Calculated Fermi velocity and maximum atomic spin moment of crystals of three elements

The table contains 7 crystals of three elements. For each crystal it shows the Fermi velocity and maximum atomic spin moment, calculated with revPBE in GPAW 26.7.0. All structures had first been relaxed with PBEsol. The properties were then calculated with another method.

| crystal | structure | mean Fermi velocity (×10⁵ m/s) | max. spin moment of an atom (μB) |
|---|---|---|---|
| MnNi2Sn | Heusler | 4.511 | 3.41 |
| CrCdTe2 | R3m | 3.553 | 3.41 |
| CrCdSe2 | R3m | 2.958 | 3.38 |
| CoCuAu2 | C2/m | 2.870 | 1.72 |
| Fe2CoNi | P4/mmm | 2.467 | 2.71 |
| ScVAs2 | R-3m | 2.050 | 1.58 |
| VPtSi | half-Heusler | 1.577 | 0.99 |

The Fermi velocity and the maximum atomic spin moment tend to rise together: a higher Fermi velocity usually goes with a larger maximum atomic spin moment. Compare CoCuAu2 and Fe2CoNi. CoCuAu2 has the higher Fermi velocity, 2.870 ×10⁵ m/s against 2.467 ×10⁵ m/s. Its maximum atomic spin moment, however, is smaller: 1.72 μB against 2.71 μB.